Crystals that contain sulfur: formation energy and density from calculation

The table below lists the formation energy and density of 13 crystals that contain sulfur, all calculated with LDA in CP2K 2026.2.

| crystal | structure | formation energy (eV/atom) | density (g/cm³) |
|---|---|---|---|
| ZnCdHgS3 | Imm2 | −0.6111 | 5.85 |
| MgZn2CdSeS3 | Cm | −0.9094 | 4.23 |
| Pb2SeS | R-3m | −0.5618 | 8.47 |
| SnSeS | P3m1 | −0.3973 | 5.52 |
| Zn3HgSe2S2 | P3m1 | −0.6367 | 5.93 |
| Zn2Hg2SeS3 | P3m1 | −0.5159 | 6.58 |
| Ge4PbS5 | I4/mmm | −0.3575 | 5.47 |
| GaTlS2 | P3m1 | −0.4525 | 6.11 |
| ScNi6TeC2S | Pm | −0.1457 | 6.92 |
| ZnSnPbS4 | R3m | −0.4912 | 5.14 |
| Sn2Se3S | C2/m | −0.3599 | 5.86 |
| Mo4S3 | R-3m | −0.2443 | 7.55 |
| Cd2SnPbS4 | Cmmm | −0.5433 | 6.53 |

At the upper end of the range of density lies Pb2SeS with 8.47 g/cm³, and at the lower end MgZn2CdSeS3 with 4.23 g/cm³. For these entries, knowing the formation energy does not allow the density to be judged in any clear way. The 5 crystals that contain zinc have a mean density of 5.55 g/cm³, compared with 6.55 g/cm³ for the rest. As is usual for LDA, the volumes come out slightly smaller than measured, and the densities correspondingly slightly higher.